### Table of density, mean nearest-neighbour distance and band gap for crystals of four elements

Below, the density, mean nearest-neighbour distance and band gap are listed for 9 crystals of four elements. These values were obtained from calculations with RPBE in Quantum ESPRESSO 7.5. RPBE usually gives volumes slightly larger than measured, and so densities that are slightly too low. Whether all of these crystals can actually be made is not shown by such calculations, and some exist only on paper.

\begin{tabular}{lrrrr}
\hline
crystal & structure & density (g/cm³) & mean nearest-neighbour distance (Å) & band gap (eV) \\
\hline
Li2TaNbO6 & P4/m & 5.42 & 2.074 & 2.10 \\
TiSnPb2O6 & P4/mmm & 8.28 & 2.171 & 1.85 \\
HfTiPb2O6 & P4/mmm & 8.86 & 2.176 & 1.70 \\
ZrTiPb2O6 & P4/mmm & 7.74 & 2.177 & 1.69 \\
BeCd2SeS2 & P3m1 & 4.36 & 2.378 & 1.54 \\
Ca2Sc2As2C & P-6m2 & 3.27 & 2.624 & 0.00 \\
TiAl5CoW & P4/mmm & 5.91 & 2.669 & 0.00 \\
CdPbTeSe & R3m & 7.19 & 3.048 & 0.27 \\
SnPbTeSe & P4/mmm & 6.70 & 3.194 & 0.00 \\
\hline
\end{tabular}

The mean nearest-neighbour distance is largest for SnPbTeSe (3.194 Å) and smallest for Li2TaNbO6 (2.074 Å). A tendency can be seen for the band gap to be smaller where the mean nearest-neighbour distance is larger. Against this tendency, CdPbTeSe has a larger mean nearest-neighbour distance than Ca2Sc2As2C (3.048 Å against 2.624 Å) and still a larger band gap (0.27 eV against 0.00 eV).